For 17 crystals that contain nickel I calculated the maximum atomic spin moment and formation energy with PBE+U in VASP 6.6.1. The results are in the table that follows. Unlike the calculated columns, the mean atomic mass needs nothing beyond the formula.

```
crystal,max. spin moment of an atom (μB),mean atomic mass (u),formation energy (eV/atom)
EuIn2Ni9 (P4/mbm),6.68,75.8,-0.12
Ni6WO12 (R-3),1.51,38.3,-1.09
Ca2VNiO6 (Fm-3m),1.54,28.6,-2.41
Cs2FeNiF6 (R3m),3.78,49.4,-2.70
GdNi9As5 (P6_3/mmc),6.94,70.7,-0.40
Gd5Ni9As4P3 (P-6),6.90,81.3,-0.84
BaLaNi3O7 (Cm),2.05,47.0,-1.89
Cs4Co3NiF12 (Im-3m),2.79,49.8,-2.59
Sr3CoNiO6 (R-3c),1.77,43.3,-2.30
Ba4Ni6WO16 (I-4m2),2.04,49.7,-1.79
Ni2Te3O9 (P6_3/m),1.62,46.0,-1.24
Cd2NiWO6 (R-3),1.80,56.3,-1.70
Cr3Ni9O16 (P-4m2),2.04,33.6,-1.41
Na2CrNiF7 (Imma),2.93,26.3,-2.89
VCdNiO4 (Cmcm),1.75,40.9,-1.72
FeNiBi2O6 (R3),4.22,62.8,-1.50
BaV2Ni2O8 (R-3),1.77,37.3,-2.29
```

Crystals with a larger maximum atomic spin moment tend to have a higher mean atomic mass as well, though not in every case. One exception is Na2CrNiF7: its maximum atomic spin moment is larger than that of Ni2Te3O9 (2.93 μB against 1.62 μB), yet its mean atomic mass is lower (26.3 u against 46.0 u).

Taking only the 11 crystals that contain oxygen, I get a mean maximum atomic spin moment of 2.01 μB, compared with 5.00 μB for all other entries. The maximum atomic spin moment ranges from 1.51 μB for Ni6WO12 to 6.94 μB for GdNi9As5.